Crystals of space group R3m that contain nitrogen and their calculated elastic constant C13, density and elastic constant C12

The following table summarises the elastic constant C13, density and elastic constant C12 obtained so far for 10 crystals of space group R3m that contain nitrogen. Every value comes from a calculation with LDA, run in SIESTA. It should be kept in mind that these calculations say nothing about whether every crystal listed can be synthesised, and some are known only from theory.

| crystal | C13 (GPa) | density (g/cm³) | C12 (GPa) |
|---|---|---|---|
| ZnSiN2 | 106.3 | 4.928 | 130 |
| ZnGeN2 | 89.6 | 6.086 | 126 |
| B2PN | 77.7 | 3.215 | 90 |
| Al2PN | 68.4 | 2.793 | 81 |
| InBPN | 64.7 | 5.213 | 72 |
| AlBAsN | 49.4 | 4.320 | 72 |
| InBSbN | 42.1 | 6.432 | 68 |
| Hf2BrN2Cl | 19.8 | 8.271 | 95 |
| Zr2BrN2Cl | 19.4 | 5.216 | 86 |
| BN | -3.0 | 2.442 | 232 |

We see no clear relation between the density and the elastic constant C12 in this table. Among these crystals, Hf2BrN2Cl has the highest density, at 8.271 g/cm³, while BN has the lowest, at 2.442 g/cm³.